The values in the table are the minimum optical phonon frequency and volume per atom of 8 elemental crystals, each calculated with PBE in ABINIT.

| crystal | min. optical phonon at Γ (cm⁻¹) | volume per atom (Å³) |
|---|---|---|
| Tl (hcp) | 30.8 | 31.448 |
| Ge (P6_3/mmc) | 50.3 | 23.912 |
| Te (P3_221) | 79.9 | 34.673 |
| Re (hcp) | 81.2 | 14.950 |
| Si (P6_3/mmc) | 102.5 | 20.430 |
| Li (hcp) | 106.2 | 20.230 |
| Si (Ia-3) | 155.4 | 18.451 |
| C (P6_3/mmc) | 528.0 | 5.699 |

Where the volume per atom was larger, the minimum optical phonon frequency was usually lower. Not every pair followed this tendency. Li had the larger volume per atom (20.230 Å³ against 14.950 Å³ for Re), yet its minimum optical phonon frequency was higher: 106.2 cm⁻¹ against 81.2 cm⁻¹. No crystal in the table exceeded the minimum optical phonon frequency of C, which came to 528.0 cm⁻¹, and none fell below the 30.8 cm⁻¹ of Tl.